## Crystals that contain cadmium: density, minimum direct gap and mean nearest-neighbour distance

For 7 crystals that contain cadmium I computed the density, minimum direct gap and mean nearest-neighbour distance with LAK in VASP 6.6.1, and the results are collected in the table below.

```
crystal   structure  density (g/cm³)  minimum direct gap (eV)  mean nearest-neighbour distance (Å)
CdMoSnO6       P312            5.954                    2.538                                2.002
AlInCdO4        R3m            5.988                    1.744                                2.009
Mg3CdO4       Pm-3m            4.791                    4.019                                2.211
K2CdH4       I4/mmm            2.752                    3.489                                2.279
Cd2HgS3       I-4m2            5.354                    1.052                                2.591
ZnCdTe2         R3m            5.338                    1.193                                2.747
CaCd2As2      P-3m1            5.424                    0.991                                2.831
```

The minimum direct gap and the mean nearest-neighbour distance broadly run against each other here: where the first is larger, the second is usually smaller. This does not hold for Mg3CdO4 and CdMoSnO6: the minimum direct gap of Mg3CdO4 is larger (4.019 eV compared with 2.538 eV), but its mean nearest-neighbour distance is larger, 2.211 Å against 2.002 Å. Splitting the table, the 3 crystals that contain oxygen come to a mean minimum direct gap of 2.767 eV, and the others to 1.681 eV. The minimum direct gap spans from 0.991 eV for CaCd2As2 up to 4.019 eV for Mg3CdO4.